### Calculated values of minimum optical phonon frequency, maximum zone-centre phonon frequency without LO shift and formation energy for crystals that contain nitrogen

The table collects the calculated minimum optical phonon frequency, maximum zone-centre phonon frequency without LO shift and formation energy of 6 crystals that contain nitrogen, obtained with rev-vdW-DF2 as implemented in CP2K.

| crystal | structure | min. optical phonon at Γ (cm⁻¹) | max. phonon at Γ, no LO shift (cm⁻¹) | formation energy (eV/atom) |
|---|---|---|---|---|
| Li3N | ReO3 type | 266 | 669.56 | −0.472 |
| ScNbBr2N2 | P-6m2 | 52 | 713.52 | −0.962 |
| ScNbN2Cl2 | P-6m2 | 60 | 685.94 | −1.146 |
| ScGaN2 | R-3m | 132 | 626.13 | −1.150 |
| YAlN2 | R-3m | 159 | 620.62 | −1.489 |
| ZrN | NiAs type | 176 | 631.22 | −1.638 |

The highest formation energy in the table is found for Li3N (−0.472 eV/atom), and the lowest formation energy for ZrN (−1.638 eV/atom). A broad positive relation between formation energy and maximum zone-centre phonon frequency without LO shift is seen: the crystals with a higher formation energy mostly show a higher maximum zone-centre phonon frequency without LO shift. Counter to the trend, Li3N shows a maximum zone-centre phonon frequency without LO shift of 669.56 cm⁻¹, which is lower than the 713.52 cm⁻¹ found for ScNbBr2N2, even though Li3N has the higher formation energy (−0.472 eV/atom against −0.962 eV/atom).